We calculated the density, minimum optical phonon frequency, maximum zone-centre phonon frequency without LO shift and volume per atom for 6 crystals that contain aluminium, using PBEsol+D3 in GPAW 26.7.0, and collected the results in the table that follows.

```
crystal,structure,density (g/cm³),min. optical phonon at Γ (cm⁻¹),"max. phonon at Γ, no LO shift (cm⁻¹)",volume per atom (Å³)
GaAlSb2,P-4m2,4.97,54.09,330.52,28.430
AlSbAs2,P-4m2,4.63,30.99,327.04,26.799
GaAlAs2,P-4m2,4.52,78.00,372.80,22.629
AlBAsN,R3m,4.29,151.96,877.31,12.272
GaAlP2,P-4m2,3.25,111.57,442.05,20.282
Al3AsP2,P3m1,2.87,72.44,442.12,21.001
```

On the whole, the higher the minimum optical phonon frequency, the smaller the volume per atom, as a rule rather than without fail. An exception is GaAlSb2: its minimum optical phonon frequency is higher than that of AlSbAs2 (54.09 cm⁻¹ against 30.99 cm⁻¹), yet its volume per atom is larger (28.430 Å³ against 26.799 Å³).